Computed surface energy, work function and density of states near the Fermi level, films with (010) faces that contain nitrogen

The table lists the surface energy, work function and density of states near the Fermi level of 10 films with (010) faces that contain nitrogen, calculated with r2SCAN in VASP 6.6.1.

```
crystal         crystal structure    film  surface energy (J/m²)  work function (eV)  DOS within 0.2 eV of the Fermi level (states/eV per atom)
ZrHfTiN3(010)                Imm2   8.9 Å                    1.6                2.14                                                        0.4
ScTi2N3(010)                 Immm   4.3 Å                    1.5                2.16                                                        0.5
HfTi2CN2(010)                Imm2   4.3 Å                    1.7                2.61                                                        0.5
Hf4NbC3N2(010)               Imm2   9.0 Å                    1.7                2.91                                                        0.2
ZrTiN2(010)                  C2/m   4.7 Å                    2.9                3.02                                                        0.5
Ti3CN2(010)                  Cmmm  12.7 Å                    1.6                3.34                                                        0.4
TiNbCN(010)                  C2/m   7.7 Å                    3.1                3.46                                                        0.4
ZrHf3N4(010)                 C2/m   8.0 Å                    2.9                3.54                                                        0.5
TaNbN2(010)                  Pmm2  13.2 Å                    3.3                4.37                                                        0.3
Ta3CN2(010)                  Amm2  13.5 Å                    3.6                4.60                                                        0.3
```

Ta3CN2(010) has the largest work function in the table, 4.60 eV. ZrHfTiN3(010) has the smallest work function, 2.14 eV. As a tendency, the work function is larger where the surface energy is higher. An exception: HfTi2CN2(010) has a higher surface energy than Ti3CN2(010) (1.7 J/m² against 1.6 J/m²), and still its work function of 2.61 eV is smaller than that of Ti3CN2(010), 3.34 eV. Averaged over the 6 crystals that contain titanium, the work function is 2.79 eV, against 3.85 eV for the others.